**Crystals that contain tungsten: volume per atom and density**

None of the values below were measured. The volume per atom and density of these 12 crystals that contain tungsten were calculated with PET-OMat-S in UPET. Mean atomic mass comes straight from the formula rather than from the calculations.

```
crystal             volume per atom (Å³)  mean atomic mass (u)  density (g/cm³)
WMoSO9 (P2/m)                       13.5                  38.0             4.67
WSeO6 (P6/mmm)                      14.3                  44.9             5.19
WTeO6 (P2_1)                        13.6                  50.9             6.22
ZrHfW2N4O4 (Cm)                     14.2                  63.1             7.38
Mn3Zn4W (P4/mmm)                    14.1                  76.3             8.98
ZrWSn2Se4S4 (C2/m)                  26.1                  79.7             5.08
Zn2FeW (P4/mmm)                     14.1                  92.6            10.93
Ni2WMo2 (C2/m)                      13.9                  98.6            11.80
WMo2 (CdI2 type)                    15.9                 125.2            13.07
CoW2 (Fmmm)                         14.2                 142.2            16.63
Pt6WMo2 (C2/m)                      15.4                 171.8            18.53
ReW (CsCl type)                     15.6                 185.0            19.65
```

Looking at density alone, ReW leads with 19.65 g/cm³, and WMoSO9 trails with 4.67 g/cm³. By and large, the higher the mean atomic mass, the higher the density. The tendency has exceptions, among them ZrWSn2Se4S4 and WTeO6. Although the mean atomic mass of ZrWSn2Se4S4 is higher, at 79.7 u against 50.9 u, its density is lower: 5.08 g/cm³ against 6.22 g/cm³. Roomier packing explains it. In ZrWSn2Se4S4 the volume per atom is 26.1 Å³, while in WTeO6 it is 13.6 Å³, so ZrWSn2Se4S4 ends up less dense despite its heavier atoms. For density, the 4 crystals that contain oxygen average 5.87 g/cm³, against 13.08 g/cm³ for the others.